Results for crystals that contain tungsten: volume per atom and minimum optical phonon frequency

Below are 9 crystals that contain tungsten with their volume per atom and minimum optical phonon frequency. The values come from calculations with PW91, run in SIESTA.

```
crystal        volume per atom (Å³)  min. optical phonon at Γ (cm⁻¹)
WSe3 (P6/mmm)                 32.94                            -88.8
RuWO4 (Cmmm)                  11.10                            120.5
WO2 (rutile)                  11.30                            138.5
TiWCN (R3m)                   10.25                            167.6
WMoO6 (Fm-3m)                 14.06                           -699.1
WS3 (P6/mmm)                  27.84                           -111.3
TiAlWC (R3m)                  13.83                            149.1
WO3 (P4/nmm)                  14.32                           -151.0
Li2TiWO6 (R3)                 10.89                            176.6
```

Of these crystals, WSe3 has the largest volume per atom, at 32.94 Å³. TiWCN has the smallest volume per atom, at 10.25 Å³. In general, the higher the minimum optical phonon frequency, the smaller the volume per atom. One exception is WSe3 against WMoO6. WSe3 has the higher minimum optical phonon frequency (-88.8 cm⁻¹ against -699.1 cm⁻¹), but its volume per atom is larger: 32.94 Å³ against 14.06 Å³. TiAlWC and RuWO4 likewise do not follow the tendency. With 149.1 cm⁻¹, the minimum optical phonon frequency of TiAlWC is higher than the 120.5 cm⁻¹ of RuWO4. Its volume per atom of 13.83 Å³ is nonetheless larger than 11.10 Å³.

With PW91, volumes usually come out slightly too large. The densities are therefore slightly too low. Read negative values in the phonon table as imaginary frequencies. Any imaginary frequency marks the structure as unstable in this form.